We ran LDA calculations in SIESTA for 13 crystals of space group I4/mmm that contain oxygen, and the table shows the resulting minimum direct gaps. We started from structures that had been relaxed with PBE. The mean atomic mass column needs no calculation of its own, since the formula fixes it.

```json
[
  {"crystal": "Ba2PbO4", "minimum direct gap (eV)": 1.4, "mean atomic mass (u)": 78.0},
  {"crystal": "Ba4TaNbAl2O12", "minimum direct gap (eV)": 0.5, "mean atomic mass (u)": 53.5},
  {"crystal": "Sr3Hf2O7", "minimum direct gap (eV)": 3.7, "mean atomic mass (u)": 61.0},
  {"crystal": "Ca4TaNbAl2O12", "minimum direct gap (eV)": 1.3, "mean atomic mass (u)": 34.0},
  {"crystal": "SrLi2Nb2O7", "minimum direct gap (eV)": 1.9, "mean atomic mass (u)": 33.3},
  {"crystal": "LiAgO", "minimum direct gap (eV)": 1.7, "mean atomic mass (u)": 43.6},
  {"crystal": "Sr2HfO4", "minimum direct gap (eV)": 3.7, "mean atomic mass (u)": 59.7},
  {"crystal": "Ba2SnO4", "minimum direct gap (eV)": 2.6, "mean atomic mass (u)": 65.3},
  {"crystal": "Mg3ZnO4", "minimum direct gap (eV)": 3.3, "mean atomic mass (u)": 25.3},
  {"crystal": "Sr4TaNbAl2O12", "minimum direct gap (eV)": 0.7, "mean atomic mass (u)": 43.5},
  {"crystal": "TaNbAl2Pb4O12", "minimum direct gap (eV)": 1.1, "mean atomic mass (u)": 67.4},
  {"crystal": "Ba2ZrO4", "minimum direct gap (eV)": 3.1, "mean atomic mass (u)": 61.4},
  {"crystal": "Ba2HfO4", "minimum direct gap (eV)": 3.5, "mean atomic mass (u)": 73.9}
]
```

The minimum direct gap decreases step by step through Ca4TaNbAl2O12 1.3 eV, Sr4TaNbAl2O12 0.7 eV, Ba4TaNbAl2O12 0.5 eV, a series in which only one element changes, down a single group. The minimum direct gap does not follow the mean atomic mass in any obvious pattern within this set.

Keep in mind that these results say nothing about whether each crystal can be made. Some are known only from calculations.